## Calculated maximum zone-centre phonon frequency without LO shift, elastic constant C13, elastic constant C12 and elastic constant C44 of crystals of space group P3m1

Calculated with PET-OMAD-S in UPET 0.3.1, the maximum zone-centre phonon frequency without LO shift, elastic constant C13, elastic constant C12 and elastic constant C44 of 15 crystals of space group P3m1 are collected in the table below.

```
crystal,"max. phonon at Γ, no LO shift (cm⁻¹)",C13 (GPa),C12 (GPa),C44 (GPa)
ZrMoN2,733,204.09,160.7,180.13
AlGa2N3,736,86.69,116.6,89.53
TaW5CN5,735,182.39,336.2,39.23
Zr3Hf2NbN6,637,136.78,154.2,134.51
HfV2SiC4,774,112.45,170.9,76.88
InB2N3,1193,124.35,148.7,108.54
Al3GaIn4N8,776,95.02,112.2,58.01
GaB3Sb2N2,886,57.39,4773.4,5.49
ScAl2In3N6,755,102.36,112.0,51.05
GeSnPb4,180,23.29,26.7,10.25
MgSnPbSe3,227,43.28,31.2,38.27
Zr2TaC2N,623,163.13,131.8,179.88
InAu2Pd,206,133.07,105.1,48.44
MgZn3Te2S2,343,33.79,43.0,19.96
TiTaCN,628,199.75,111.3,141.44
```

The maximum zone-centre phonon frequency without LO shift and the elastic constant C12 tend to rise together: crystals with a higher maximum zone-centre phonon frequency without LO shift mostly show a higher elastic constant C12. An exception is Al3GaIn4N8 against ZrMoN2: Al3GaIn4N8 has the higher maximum zone-centre phonon frequency without LO shift of the two (776 cm⁻¹ against 733 cm⁻¹), yet its elastic constant C12 of 112.2 GPa is lower than that of ZrMoN2 (160.7 GPa). Averaged over the 10 crystals that contain nitrogen, the maximum zone-centre phonon frequency without LO shift comes to 770 cm⁻¹. For the others the mean is 346 cm⁻¹. Among these crystals, InB2N3 has the highest maximum zone-centre phonon frequency without LO shift, at 1193 cm⁻¹, while GeSnPb4 has the lowest, at 180 cm⁻¹.